# Point defects in crystals that contain zirconium: gap between filled and empty levels, maximum shift of a host atom and outward shift of the neighbours

In the following table, 10 point defects in crystals that contain zirconium are compared by their gap between filled and empty levels, maximum shift of a host atom and outward shift of the neighbours. These values come from calculations with PBE in VASP 6.6.1.

| crystal | crystal structure | defect | gap between filled and empty levels (eV) | max. shift of a host atom (Å) | mean outward shift of neighbours (Å) |
|---|---|---|---|---|---|
| Zr2SiGeO8 | I-4 | O vacancy (next to 1 Ge), cell of 23 atoms | 2.84 | 0.37 | −0.365 |
| ZrHfGe2O8 | I-4 | O vacancy (site 2 of 2), cell of 23 atoms | 2.63 | 0.32 | −0.323 |
| Ba2ZrTiO6 | Fm-3m | Ti-on-Zr antisite, cell of 40 atoms | 2.37 | 0.17 | −0.073 |
| ZrGeSn2O8 | I-4 | O vacancy (next to 2 Sn and 1 Zr), cell of 23 atoms | 1.42 | 0.45 | −0.032 |
| Ba2ZrSnO6 | P4/mmm | O vacancy (next to 2 Zr), cell of 29 atoms | 0.00 | 0.05 | 0.025 |
| Sr2ZrSnO6 | I4/m | Zr vacancy, cell of 39 atoms | 0.00 | 0.17 | 0.122 |
| ZrHfTi2O8 | I-4 | Hf-on-Ti antisite (site 2 of 2), cell of 24 atoms | 3.16 | 0.16 | 0.130 |
| ZrHfCd2O6 | R3 | Cd vacancy (site 1 of 2), cell of 29 atoms | 0.00 | 0.30 | 0.183 |
| Zr3Ge3N8 | C2 | Ge vacancy (site 2 of 2), cell of 27 atoms | 0.40 | 1.09 | 0.234 |
| ZrHfSi2O8 | I-4m2 | Hf-on-Si antisite (site 1 of 2), cell of 36 atoms | 4.66 | 0.26 | 0.234 |

A mean gap between filled and empty levels of 0.47 eV is found for the 3 crystals that contain tin, while the other crystals have a mean of 2.29 eV. No clear tendency links the gap between filled and empty levels to the outward shift of the neighbours in these results.